Listed below are 6 crystals of space group P3m1 that contain chlorine with their density and lattice parameter a. All values were computed with SevenNet-0 using SevenNet.

```
crystal      density (g/cm³)  a (Å)
Cu2ICl                 5.068  4.058
In2Ag4BrCl5            3.947  4.357
Cd2AsCl                4.458  4.475
Li2ClF                 1.804  3.586
CuAgCl2                4.370  3.898
CaCdH2Cl2O2            3.250  3.790
```

Of all entries, Cd2AsCl has the largest lattice parameter a, at 4.475 Å. Li2ClF has the smallest, at 3.586 Å. Crystals with a larger lattice parameter a tend to have a higher density as well. Compare In2Ag4BrCl5 and Cu2ICl. The lattice parameter a is larger for In2Ag4BrCl5 (4.357 Å) than for Cu2ICl (4.058 Å), while the density is lower for In2Ag4BrCl5 (3.947 g/cm³) than for Cu2ICl (5.068 g/cm³).